Maximum atomic spin moment and formation energy of crystals of space group R3

Using PBEsol in GPAW 26.7.0, we calculated the maximum atomic spin moment and formation energy of 16 crystals of space group R3, and the results are listed below. The column for mean atomic mass is taken from the formula of each crystal, not from the calculations.

| crystal | max. spin moment of an atom (μB) | mean atomic mass (u) | formation energy (eV/atom) |
|---|---|---|---|
| Fe3RuPb4 | 2.42 | 137.2 | 0.51 |
| MnBe3Au3Hg | 3.60 | 109.2 | 0.03 |
| MnBe3AgAu3 | 3.60 | 97.6 | −0.01 |
| LiMnBe3Au3 | 3.49 | 85.0 | −0.10 |
| Mn3FeSi4 | 0.76 | 41.6 | −0.56 |
| Co3RuSi4 | 0.26 | 48.8 | −0.66 |
| VIr3O6 | 1.73 | 72.4 | −0.83 |
| Mn2BiSbO6 | 3.61 | 53.7 | −1.41 |
| Cr2FeCoO6 | 3.65 | 31.5 | −1.51 |
| NbMn2FeO6 | 3.90 | 35.5 | −1.76 |
| ScCrFeCoO6 | 3.86 | 30.8 | −1.91 |
| Ti2CoNiO6 | 2.46 | 30.9 | −2.10 |
| Ti2FeNiO6 | 3.60 | 30.6 | −2.17 |
| Ti2MnNiO6 | 4.13 | 30.5 | −2.22 |
| ScAlFe2O6 | 3.58 | 28.0 | −2.26 |
| BaSrLaRuO6 | 1.96 | 56.1 | −2.42 |

The table spans formation energy values from −2.42 eV/atom for BaSrLaRuO6 up to 0.51 eV/atom for Fe3RuPb4. Crystals with a higher formation energy tend to have a higher mean atomic mass as well, though there are exceptions. Counterexample: Cr2FeCoO6, formation energy −1.51 eV/atom, mean atomic mass 31.5 u, against BaSrLaRuO6, formation energy −2.42 eV/atom, mean atomic mass 56.1 u. The formation energy is higher for Cr2FeCoO6, the mean atomic mass lower. A mean formation energy of −1.86 eV/atom applies to the 10 crystals that contain oxygen, against −0.13 eV/atom for all other entries.